For 18 crystals of space group I4/mmm I ran PBE calculations in VASP. The table gives the resulting volume per atom and density. The mean atomic mass follows from the formula alone.

```
crystal,volume per atom (Å³),mean atomic mass (u),density (g/cm³)
Sr3Pt,34.01,114,5.6
CdTe4,31.53,125,6.6
Sn2Sb3Te,30.59,122,6.6
GaSi2S2,30.13,38,2.1
Bi2Cl,29.36,151,8.5
InSb3,28.02,120,7.1
Sn4Se3S,27.16,93,5.7
AlSe4,24.30,69,4.7
Mg2CdSe3,21.92,66,5.0
RuS2,18.58,55,4.9
AlPd4,18.39,91,8.2
Rh2Ru,16.60,102,10.2
FePb2O4,15.93,76,8.0
VSi2,12.84,36,4.6
W2BiN4,11.81,90,12.7
HfC3,9.71,54,9.2
B3P,8.81,16,3.0
LiH3,5.11,2,0.8
```

The volume per atom ranges from 5.11 Å³ for LiH3 to 34.01 Å³ for Sr3Pt. The mean atomic mass and the volume per atom tend to rise together in this table. Compare Rh2Ru and GaSi2S2. The mean atomic mass of Rh2Ru is higher (102 u against 38 u), but its volume per atom, 16.60 Å³, is smaller than that of GaSi2S2, 30.13 Å³.

PBE tends to overestimate volumes slightly. As a result, its densities run slightly low.